Formation energy, minimum direct gap and mean nearest-neighbour distance across crystals of space group I-4

For 7 crystals of space group I-4 we calculated the formation energy, minimum direct gap and mean nearest-neighbour distance with optB88-vdW in CP2K 2026.2, and the table collects those values.

```
crystal     formation energy (eV/atom)  minimum direct gap (eV)  mean nearest-neighbour distance (Å)
Zn2SiGeAs4                      −0.172                     0.24                                 2.44
Li2GaInS4                       −1.160                     2.33                                 2.37
Na2GaInS4                       −1.064                     2.00                                 2.46
ZnCu2SiSe4                      −0.384                     0.38                                 2.39
K2GaInS4                        −1.150                     1.95                                 2.55
GaInAg2S4                       −0.602                     0.50                                 2.41
ZnAg2SiSe4                      −0.362                     0.70                                 2.44
```

Knowing the minimum direct gap of a crystal in this table doesn't really tell you much about its mean nearest-neighbour distance.